The following table contains the formation energy, density and mean nearest-neighbour distance of 11 crystals that contain indium. None of the values are measured. They were obtained from calculations with PBE in VASP.

| crystal | structure | formation energy (eV/atom) | density (g/cm³) | mean nearest-neighbour distance (Å) |
|---|---|---|---|---|
| Sc4Al2InN7 | R3m | −1.31 | 4.869 | 2.19 |
| LuMnIn2Ni4 | R-3m | −0.24 | 9.434 | 2.61 |
| Al3InSb2P2 | Pm | −0.26 | 3.954 | 2.50 |
| Al3In3Ni2 | P2/m | 0.02 | 6.175 | 2.64 |
| Al3In3Co2Cu2 | Pm | −0.15 | 6.732 | 2.51 |
| In3SbAs2 | Imm2 | −0.19 | 5.359 | 2.71 |
| GaIn5Sb6 | P3m1 | −0.11 | 5.365 | 2.83 |
| Al2In3As5 | Imm2 | −0.33 | 4.759 | 2.55 |
| AlGa6InSb8 | F-43m | −0.15 | 5.162 | 2.70 |
| Y2In3BAs6 | Cm | −0.32 | 5.066 | 2.51 |
| InMo3 | Fm-3m | 0.39 | 9.863 | 2.80 |

- The density and the formation energy tend to rise together: most crystals with a higher density also have a higher formation energy.
- A case that does not fit is that of LuMnIn2Ni4 and GaIn5Sb6. The density is 9.434 g/cm³ for LuMnIn2Ni4 and 5.365 g/cm³ for GaIn5Sb6, and the formation energy is −0.24 eV/atom and −0.11 eV/atom, so the crystal with the higher density here has the lower formation energy.
- Sc4Al2InN7 also departs from the tendency. Its density of 4.869 g/cm³ is higher than the 3.954 g/cm³ of Al3InSb2P2, yet its formation energy, −1.31 eV/atom, is lower than that of Al3InSb2P2, which is −0.26 eV/atom.